A table of bulk modulus, Debye temperature and minimum optical phonon frequency for crystals that contain vanadium

Here we collect the bulk modulus, Debye temperature and minimum optical phonon frequency of 18 crystals that contain vanadium. Every value was calculated with PET-OMat-S, using UPET.

```
crystal	structure	bulk modulus (GPa)	elastic Debye temperature (K)	min. optical phonon at Γ (cm⁻¹)
KV2SbO8	R-3	19	349	21.82
V3Bi3N8	Pm	55	240	47.70
VMnSbAs	P3m1	67	293	145.90
V2Al3As3	R32	88	326	57.10
Li2NbVO6	R3	98	474	146.10
VNi2RuSi8	P4/mmm	146	503	-103.85
Ti2V2PdSi3	Pm	152	443	99.62
V2SiGe	Pmc2_1	158	497	137.83
VWSi2Ge2	Cmmm	170	524	127.36
Zr2VMn4W	R-3m	173	366	148.88
TiV2WO8	C2/m	196	594	38.75
VCo2WSi2	Pmc2_1	232	529	122.66
Hf2VCN2	P3m1	240	556	95.26
Ti4VC5	R-3m	254	891	135.68
VW3N4	P3m1	280	325	41.37
TaVC2	R-3m	285	635	126.11
VWCN	P2/m	338	608	152.26
VWN2	C2/c	346	702	-68.27
```

No crystal here goes above the bulk modulus of VWN2, which is 346 GPa, or below that of KV2SbO8, which is 19 GPa. On the whole, crystals with a higher bulk modulus also have a higher Debye temperature, though not every pair follows this. Not every crystal fits, though. VW3N4 has a higher bulk modulus than VNi2RuSi8 (280 GPa against 146 GPa), yet a lower Debye temperature (325 K against 503 K). With bulk modulus values of 280 GPa and 285 GPa, VW3N4 and TaVC2 are hard to tell apart, but their Debye temperature of 325 K and 635 K sets them clearly apart. If we split the table, the 4 crystals that contain carbon come to a mean bulk modulus of 279 GPa, against 156 GPa for all others. Negative values in the phonon table are how imaginary frequencies are written here. When one appears, the structure is not stable in the form shown.